Calculations with MACE-MPA-0+D3(BJ) in MACE give the density and mean nearest-neighbour distance of the 19 crystals that contain sulfur listed in the table below. The mean atomic mass needs no calculation of this kind, since the formula determines it.

<table>
<tr><th>crystal</th><th>structure</th><th>mean atomic mass (u)</th><th>density (g/cm³)</th><th>mean nearest-neighbour distance (Å)</th></tr>
<tr><td>NaYS2</td><td>R-3m</td><td>44</td><td>3.3</td><td>2.7698</td></tr>
<tr><td>LaLuS3</td><td>Pnma</td><td>82</td><td>5.8</td><td>2.6547</td></tr>
<tr><td>GaIn3Te2SeS</td><td>Cm</td><td>98</td><td>5.3</td><td>2.6414</td></tr>
<tr><td>Cd2Hg2TeSe2S</td><td>Cmm2</td><td>118</td><td>6.6</td><td>2.6308</td></tr>
<tr><td>CdSbS2Br</td><td>C2/m</td><td>76</td><td>5.1</td><td>2.6097</td></tr>
<tr><td>ZrSeS</td><td>C2/m</td><td>67</td><td>4.8</td><td>2.5873</td></tr>
<tr><td>Zr3Se2S4</td><td>C2/m</td><td>62</td><td>4.5</td><td>2.5792</td></tr>
<tr><td>HfSeS</td><td>P6_3mc</td><td>97</td><td>7.1</td><td>2.5750</td></tr>
<tr><td>ZrS2</td><td>P2_1/c</td><td>52</td><td>4.4</td><td>2.5621</td></tr>
<tr><td>InS</td><td>P-6m2</td><td>73</td><td>4.5</td><td>2.5328</td></tr>
<tr><td>La2SO2</td><td>P-3m1</td><td>68</td><td>5.8</td><td>2.5296</td></tr>
<tr><td>PtSnS4</td><td>P3m1</td><td>74</td><td>5.9</td><td>2.4806</td></tr>
<tr><td>HfTiS4</td><td>P2/m</td><td>59</td><td>4.8</td><td>2.4538</td></tr>
<tr><td>MoS2</td><td>P6_3/mmc</td><td>53</td><td>5.0</td><td>2.4087</td></tr>
<tr><td>CdZnS2</td><td>P3m1</td><td>60</td><td>4.5</td><td>2.3822</td></tr>
<tr><td>CdSe4S</td><td>Pmn2_1</td><td>77</td><td>4.1</td><td>2.3694</td></tr>
<tr><td>GaS</td><td>P-6m2</td><td>51</td><td>3.8</td><td>2.3397</td></tr>
<tr><td>NiPS3</td><td>C2/m</td><td>37</td><td>3.4</td><td>2.1185</td></tr>
<tr><td>CsLuS2O8</td><td>C2/m</td><td>42</td><td>3.8</td><td>1.6828</td></tr>
</table>

As a broad tendency, the crystals with the higher mean atomic mass are also those with the higher density, but the tendency admits exceptions. The tendency does not hold for CdSe4S and MoS2. Here the crystal with the higher mean atomic mass, CdSe4S (77 u against 53 u), has the lower density: 4.1 g/cm³ against 5.0 g/cm³. Comparing CdSe4S with MoS2, the lower density of CdSe4S despite its heavier atoms follows entirely from its larger volume per atom, 31.305 Å³ against 17.756 Å³. Mean atomic mass divided by volume per atom gives the density, and here the denominator dominates. A similar mean atomic mass does not mean a similar density, as GaIn3Te2SeS and HfSeS show. Their mean atomic mass is 98 u and 97 u, their density 5.3 g/cm³ and 7.1 g/cm³.